**Calculated maximum atomic spin moment, formation energy and volume per atom of crystals of space group P4mm**

For 13 crystals of space group P4mm, the maximum atomic spin moment, formation energy and volume per atom were calculated with PBEsol. The calculations were performed with VASP 6.6.1, and the results are collected in the table. Unlike the other columns, the mean atomic mass is not obtained from the calculations but from the formula of each crystal.

| crystal | max. spin moment of an atom (μB) | formation energy (eV/atom) | mean atomic mass (u) | volume per atom (Å³) |
|---|---|---|---|---|
| ScFeO3 | 3.77 | -2.119 | 30 | 11.97 |
| MnAlCoCu | 3.27 | -0.144 | 51 | 12.04 |
| Fe4CoNi3 | 2.45 | 0.019 | 57 | 10.76 |
| EuSnCl2O2 | 6.21 | -1.981 | 62 | 17.11 |
| Fe2CoPd | 2.90 | -0.004 | 69 | 12.07 |
| InCoCu2 | 0.60 | 0.150 | 75 | 13.18 |
| Fe5Co6NiPt2 | 2.73 | -0.029 | 77 | 11.49 |
| Fe2Co2NiPt | 2.61 | 0.005 | 81 | 11.60 |
| CoNi4Pd2Pt | 1.90 | 0.012 | 88 | 12.15 |
| Fe2CoPt | 2.86 | -0.087 | 91 | 12.16 |
| CoIr3Si2Ge2 | 0.64 | -0.273 | 105 | 13.80 |
| Fe2Ni3Pt3 | 3.03 | -0.124 | 109 | 12.57 |
| Fe2Pd3Pt3 | 3.22 | -0.129 | 127 | 14.15 |

Where the maximum atomic spin moment is larger, the formation energy is mostly lower. One deviation from the trend is found when Fe2CoPd is compared with CoIr3Si2Ge2: with a larger maximum atomic spin moment (2.90 μB against 0.64 μB), Fe2CoPd nevertheless has a formation energy that is higher (-0.004 eV/atom against -0.273 eV/atom). The maximum atomic spin moment is largest for EuSnCl2O2 (6.21 μB) and smallest for InCoCu2 (0.60 μB). The mean maximum atomic spin moment amounts to 2.22 μB for the 9 crystals that contain cobalt and to 4.06 μB for all other crystals in the table.